Results for crystals of four elements: shear modulus and longitudinal speed of sound

I computed the shear modulus and longitudinal speed of sound for 12 crystals of four elements with PBEsol, using the unnamed code, and collect the results in the following table.

\begin{tabular}{lrr}
\hline
crystal & shear modulus (GPa) & longitudinal speed of sound (km/s) \\
\hline
Zr2HfAlN4 (I-4m2) & 173.0 & 7.692 \\
Ba2TiFeO6 (P4/mmm) & 107.3 & 6.861 \\
Al5GaAs3N3 (P3m1) & 44.8 & 6.287 \\
MnZnNiRh (Pmmm) & 72.2 & 5.508 \\
ScAlSb2O6 (R3m) & 41.4 & 5.374 \\
Li2ZnSiS4 (Pmn2\_1) & 19.4 & 5.337 \\
Sc4Au4GeSn3 (P-43m) & 48.7 & 4.321 \\
MgCd5SeS5 (P31m) & 16.8 & 4.200 \\
Cs2LiGaH6 (P-3m1) & 14.7 & 3.260 \\
CaCdBiF (P4/nmm) & 18.6 & 3.167 \\
MgCd2HgTe4 (I-4) & 13.3 & 3.138 \\
NaGa2AgTe4 (I-4) & 8.1 & 3.039 \\
\hline
\end{tabular}

Crystals with a higher shear modulus mostly have a higher longitudinal speed of sound as well. One counterexample is Sc4Au4GeSn3 compared with ScAlSb2O6. Its shear modulus is higher (48.7 GPa versus 41.4 GPa), while its longitudinal speed of sound is lower (4.321 km/s versus 5.374 km/s). Of the crystals in the table, 3 contain aluminium. Their mean longitudinal speed of sound is 6.451 km/s, against 4.315 km/s for the remaining ones. The longitudinal speed of sound ranges from 3.039 km/s for NaGa2AgTe4 up to 7.692 km/s for Zr2HfAlN4.